# Calculated band gaps for crystals that contain arsenic

10 crystals that contain arsenic. Columns: band gaps. Values calculated with rSCAN, run in VASP 6.6.1. Structures relaxed beforehand with PBE. Mean atomic mass: taken from the formula, not computed.

| crystal | mean atomic mass (u) | band gap (eV) |
|---|---|---|
| Al2Ga3As5 (Imm2) | 63.77 | 1.16 |
| AlIn4As5 (R3m) | 86.09 | 0.16 |
| AlGaIn2As4 (R3m) | 78.25 | 0.19 |
| ZrPbAsN (P3m1) | 96.84 | 0.00 |
| Pb4As (I4/mmm) | 180.74 | 0.00 |
| In4SbAsP2 (P-4m2) | 89.74 | 0.00 |
| Ba8Pb2AsP (Amm2) | 134.91 | 0.00 |
| CaMn2As2 (P-3m1) | 59.96 | 0.23 |
| AlGaIn2As2N2 (Pm) | 63.03 | 0.00 |
| GaIn3As2P2 (Cm) | 78.25 | 0.17 |

Crystals with a larger band gap mostly have a lower mean atomic mass. Counterexample: band gap of AlIn4As5 is larger than that of AlGaIn2As2N2 (0.16 eV, 0.00 eV), yet the mean atomic mass of AlIn4As5 is higher (86.09 u, 63.03 u). Mean band gap: 0.38 eV for the 4 crystals that contain gallium, 0.07 eV for the others. The results do not establish that all these crystals can be prepared. Several may exist only on paper.